Crystals of space group P4/mbm, elastic constant C11 and longitudinal speed of sound

This entry collects elastic constant C11 and longitudinal speed of sound of 12 crystals of space group P4/mbm. We calculated everything with PET-OMat-S, using UPET.

| crystal | C11 (GPa) | longitudinal speed of sound (km/s) |
|---|---|---|
| Lu2AgGe2 | 132.19 | 4.00 |
| Ge2Sn3 | 58.02 | 3.09 |
| Ta2NbB2 | 486.71 | 6.11 |
| Ti2CrB2 | 429.16 | 9.11 |
| Gd2AgGe2 | 88.60 | 3.78 |
| Sc2Pd2Pb | 147.36 | 4.08 |
| Ti2PdSi2 | 278.16 | 6.93 |
| Y2AgGe2 | 115.19 | 4.64 |
| ReMoO6 | 272.95 | 7.42 |
| Lu2Pd2Si | 126.87 | 3.74 |
| Ti2RuSi2 | 320.09 | 7.16 |
| Lu2Pd2Sn | 132.83 | 3.62 |

- Of all crystals in the table, Ta2NbB2 has the highest elastic constant C11 (486.71 GPa) and Ge2Sn3 the lowest elastic constant C11 (58.02 GPa).
- Roughly speaking, elastic constant C11 follows longitudinal speed of sound: a higher longitudinal speed of sound mostly goes with a higher elastic constant C11.
- Not every pair follows it. For Y2AgGe2 the longitudinal speed of sound is 4.64 km/s and for Lu2Pd2Sn it is 3.62 km/s, but the elastic constant C11 of Y2AgGe2 (115.19 GPa) is lower than that of Lu2Pd2Sn (132.83 GPa).
- Mean elastic constant C11: 98.50 GPa for the 4 crystals that contain germanium, 274.27 GPa for all others.